Computed outward shift of the neighbours, maximum shift of a host atom, defect formation energy and gap between filled and empty levels for tellurium vacancies

The outward shift of the neighbours, maximum shift of a host atom, defect formation energy and gap between filled and empty levels in this table rest on calculations with LDA in CP2K 2026.2 and cover 9 tellurium vacancies.

| crystal | crystal structure | defect | mean outward shift of neighbours (Å) | max. shift of a host atom (Å) | defect formation energy (eV) | gap between filled and empty levels (eV) |
|---|---|---|---|---|---|---|
| BiSbTe2Se | R3m | Te vacancy (site 2 of 4), cell of 29 atoms | −0.105 | 0.2 | 1.6 | 0.27 |
| GeBi2Te4 | R3m | Te vacancy (next to 3 Bi and 3 Ge), cell of 27 atoms | −0.075 | 0.2 | 1.9 | 0.11 |
| Zn2TeSe | R3m | Te vacancy, +0.5% biaxial strain in the (0001) plane, cell of 27 atoms | −0.402 | 0.8 | 3.1 | 0.98 |
| As2Te3 | C2/m | Te vacancy (site 1 of 3), cell of 29 atoms | 0.085 | 0.1 | 1.6 | 0.00 |
| MoTe4Br | – | Te vacancy (site 1 of 4), sheet, cell of 35 atoms | −0.235 | 0.6 | 1.9 | 0.69 |
| Al2TeSe | – | Te vacancy, sheet, cell of 35 atoms | −0.391 | 0.5 | 2.0 | 1.12 |
| MoTeSe | Cm | Te vacancy (site 1 of 4), cell of 23 atoms | −0.087 | 0.2 | 2.3 | 0.17 |
| Cd4Te2SeS | Pmm2 | Te vacancy, cell of 31 atoms | −0.180 | 0.8 | 2.3 | 0.98 |
| GeSb2Te4 | R3m | Te vacancy (next to 3 Sb), cell of 27 atoms | −0.100 | 0.2 | 1.6 | 0.14 |

No crystal here exceeds the Te vacancy in As2Te3 in outward shift of the neighbours (0.085 Å), and none falls below the Te vacancy in Zn2TeSe (−0.402 Å). The table shows a tendency for the outward shift of the neighbours to be smaller when the gap between filled and empty levels is larger.

Against the trend, the outward shift of the neighbours of the Te vacancy in Al2TeSe is larger than that of the Te vacancy in Zn2TeSe, −0.391 Å against −0.402 Å, although its gap between filled and empty levels is larger, 1.12 eV against 0.98 eV. Among the crystals that contain selenium, 5 in number, the outward shift of the neighbours averages −0.233 Å. Among the rest it averages −0.081 Å.

Each defect is neutral, and its energy counts atoms as exchanged with the pure elements.